**Crystals of space group Pm-3m that contain gold: volume per atom and Young's modulus**

The table lists volume per atom and Young's modulus for 6 crystals of space group Pm-3m that contain gold, calculated with MACE-MPA-0 in MACE 0.3.16.

| crystal | volume per atom (Å³) | Young's modulus (GPa) |
|---|---|---|
| K3AuO | 29.3 | 27.1 |
| Zn8AgAu7 | 16.1 | 44.1 |
| Zn8Ag3Au5 | 16.1 | 49.1 |
| Zn8Ag7Au | 16.1 | 53.8 |
| Ni2AuSn | 14.9 | 85.6 |
| Ti3AuC | 14.3 | 193.0 |

As a rule, the entries with higher Young's moduli show smaller volumes per atom.